Crystals of space group R3m compared by volume per atom and density

None of the values in this table are measured. The volume per atom and density of these 16 crystals of space group R3m come from MACE-MPA-0 calculations carried out in MACE. Unlike the other columns, the mean atomic mass needs no calculation, since the formula alone fixes it.

| crystal | volume per atom (Å³) | density (g/cm³) | mean atomic mass (u) |
|---|---|---|---|
| HfWMoC2 | 12.54 | 12.8 | 96 |
| InAg2AuPd | 18.58 | 11.3 | 127 |
| Hf2Ti2C3N | 11.25 | 9.3 | 63 |
| Ti2NiPtGe2 | 16.69 | 8.2 | 82 |
| Nb4C3 | 12.55 | 7.7 | 58 |
| Zr2HfTiSe8 | 21.59 | 6.7 | 87 |
| In2CO | 16.87 | 6.3 | 64 |
| Ge2SnC | 19.52 | 5.9 | 69 |
| GeSn9 | 34.49 | 5.5 | 114 |
| Ga2B2Sb3P | 21.46 | 5.4 | 70 |
| Ga4As3N | 20.68 | 5.2 | 65 |
| Ga3InAs4 | 25.18 | 5.1 | 78 |
| Al3InSbAs3 | 26.25 | 4.3 | 68 |
| NaCu3SO | 18.80 | 3.9 | 44 |
| Si7Sn | 22.20 | 2.9 | 39 |
| Si6Ge | 20.80 | 2.8 | 34 |

As a rule, the crystals with a higher density have a smaller volume per atom, though the rule is not strict. The tendency does not hold everywhere. Take GeSn9 and Si6Ge: GeSn9 has the higher density, 5.5 g/cm³ against 2.8 g/cm³, but its volume per atom of 34.49 Å³ is larger than the 20.80 Å³ of Si6Ge. GeSn9 is denser than Si6Ge even though it has the larger volume per atom. The reason is that its atoms are heavier on average, 114 u against 34 u. Density is mean atomic mass over volume per atom, so the heavier atoms more than make up for the extra room. The volume per atom runs from 11.25 Å³ for Hf2Ti2C3N up to 34.49 Å³ for GeSn9. Averaged over the 5 crystals that contain carbon, the volume per atom is 14.55 Å³, compared with 22.43 Å³ for the remaining ones.